The mean nearest-neighbour distance and work function of single layers that contain selenium

In this section we turn to 9 single layers that contain selenium, whose mean nearest-neighbour distance and work function were calculated with PBE using CP2K and are set out in the table below.

```
crystal       mean nearest-neighbour distance (Å)  work function (eV)
TaNbSe2S2                                   2.511                 5.7
Nb3SnSe2S6                                  2.521                 5.4
HfTiSe4                                     2.608                 5.4
Nb2SnSe6                                    2.666                 5.4
ZrW2MoSe8                                   2.570                 5.4
ZrHf2TiTeSe7                                2.658                 5.3
Ta2SiSe2                                    2.569                 4.8
NbFeSe4                                     2.463                 4.8
TiMoTe2Se2                                  2.630                 4.6
```

As far as this set of crystals is concerned, the mean nearest-neighbour distance gives no clear indication of the work function. Among these crystals the mean nearest-neighbour distance is largest for Nb2SnSe6, at 2.666 Å, and smallest for NbFeSe4, at 2.463 Å.